### Table of bulk modulus, elastic constant C11 and mean nearest-neighbour distance, crystals of space group I-4m2

The table lists 12 crystals of space group I-4m2 with their bulk modulus, elastic constant C11 and mean nearest-neighbour distance, calculated with SevenNet-0 in SevenNet 0.13.0.

| crystal | bulk modulus (GPa) | C11 (GPa) | mean nearest-neighbour distance (Å) |
|---|---|---|---|
| SrMnAgAs2 | 55.53 | 85.89 | 2.798 |
| GaIn4Bi3As2 | 36.57 | 44.18 | 2.781 |
| TiAl2Ag | 90.83 | 112.70 | 2.762 |
| AlIn6As7 | 44.27 | 72.75 | 2.640 |
| Zn3Te2Se | 46.34 | 72.28 | 2.595 |
| LuMnCoSi2 | 145.63 | 198.29 | 2.441 |
| NiPtSi | 183.61 | 212.08 | 2.403 |
| AlB2AsP2 | 106.11 | 170.59 | 2.083 |
| MgZn4O5 | 125.95 | 197.34 | 2.000 |
| ZrHfSiGeO8 | 199.96 | 356.49 | 1.776 |
| SiGeSn2O8 | 183.67 | 312.67 | 1.775 |
| YTaSi2O8 | 198.25 | 362.95 | 1.734 |

Of all entries, the elastic constant C11 is highest for YTaSi2O8, at 362.95 GPa, and lowest for GaIn4Bi3As2, at 44.18 GPa. A higher elastic constant C11 tends to go with a higher bulk modulus, though not in every case. An exception is AlIn6As7: its elastic constant C11 is higher than that of Zn3Te2Se (72.75 GPa against 72.28 GPa), yet its bulk modulus is lower (44.27 GPa against 46.34 GPa). The 4 crystals that contain oxygen have a mean elastic constant C11 of 307.36 GPa, the others one of 121.09 GPa.